Listed below are 10 crystals that contain lanthanum together with their band gap and volume per atom. These quantities were computed with HISS, and the calculations were run in the unnamed code.

| crystal | structure | band gap (eV) | volume per atom (Å³) |
|---|---|---|---|
| LaYO3 | C2/m | 6.199 | 14.92 |
| La2O3 | P-3m1 | 5.931 | 16.28 |
| LaSbO3 | R3m | 5.252 | 20.72 |
| LiLaO2 | P6_3/mmc | 5.210 | 17.68 |
| LaAgO2 | P6_3/mmc | 4.684 | 19.35 |
| LaCuO2 | P6_3/mmc | 4.383 | 18.02 |
| La2SnPbO2 | P4mm | 0.000 | 23.68 |
| LaSnO | P4/nmm | 0.000 | 23.22 |
| La4Sn3PbO4 | I4mm | 0.000 | 23.47 |
| LaPbO | P4/nmm | 0.000 | 24.06 |

- The table shows a tendency for the band gap to decrease as the volume per atom increases, such that crystals with a larger volume per atom mostly have a smaller band gap.
- One deviation concerns LaSbO3 and LaCuO2. The volume per atom is larger for LaSbO3, at 20.72 Å³ against 18.02 Å³, but the band gap of LaSbO3, 5.252 eV, is larger than that of LaCuO2, 4.383 eV.
- The 3 crystals that contain lead have a mean volume per atom of 23.74 Å³, while the remaining crystals have a mean of 18.60 Å³.